Calculated band gaps of crystals of space group P-43m

The table lists the band gaps of 10 crystals of space group P-43m, calculated with PBEsol in FLEUR. Geometries come from a separate, earlier relaxation with r2SCAN. The mean atomic mass is not a calculated result but follows directly from the chemical formula.

```
crystal    mean atomic mass (u)  band gap (eV)
Ge5C3                      49.9          0.000
Cu3AsS4                    49.2          0.000
Ga3In5Au4                 130.9          0.000
Be4Te3O                    54.4          0.000
Cd3HgTe4                  131.0          0.163
Cd4H5F3                    42.6          0.575
VCu3Se4                    69.7          0.814
Be4Se3O                    36.1          1.474
Be4S3O                     18.5          2.342
Al3InN4                    31.5          2.473
```

The crystals Be4S3O 2.342 eV, Be4Se3O 1.474 eV, Be4Te3O 0.000 eV differ only in one element, taken from successive rows of the same group, and their band gap decreases throughout. The band gap broadly decreases as the mean atomic mass increases across the table. VCu3Se4 is an exception: its mean atomic mass is higher than that of Cu3AsS4 (69.7 u against 49.2 u), yet its band gap is larger (0.814 eV against 0.000 eV).